The surface energy and band gap listed here for 13 films that contain calcium are calculated values. We obtained them with r2SCAN in the unnamed plane-wave code.

```
crystal           crystal structure    film  surface energy (J/m²)  band gap (eV)
CaMoO4(101)                  I4_1/a   4.7 Å                    0.5           4.82
KCaCO3F(11-20)                P-6m2   7.7 Å                    0.5           4.57
CaMgGe(110)            half-Heusler   4.8 Å                    0.7           0.82
CaC2(001)                    I4/mmm  15.8 Å                    0.7           1.90
CaMg2Sb2(10-11)               P-3m1  10.6 Å                    0.8           1.28
CaNiGe(100)                  P4/nmm   8.3 Å                    1.0           0.00
BaSrCa2Sb2O(100)               I4mm  12.0 Å                    1.0           0.00
Sr2Ca2BiSbO(100)               I4mm  11.9 Å                    1.0           0.00
CaF2(311)                  fluorite  16.3 Å                    1.1           6.61
Ca2VN3(001)                    C2/c  11.5 Å                    1.2           1.88
CaSb2O6(11-20)                P-31m   5.3 Å                    1.3           2.87
CaSnO3(10-11)                   R-3  18.2 Å                    1.5           2.77
CaGa2(10-10)               P6_3/mmc  15.3 Å                    1.5           0.00
```

A nearly equal band gap does not mean a similar surface energy. CaC2(001) has 1.90 eV and 0.7 J/m², Ca2VN3(001) has 1.88 eV and 1.2 J/m². In this table the band gap and the surface energy show no clear relation.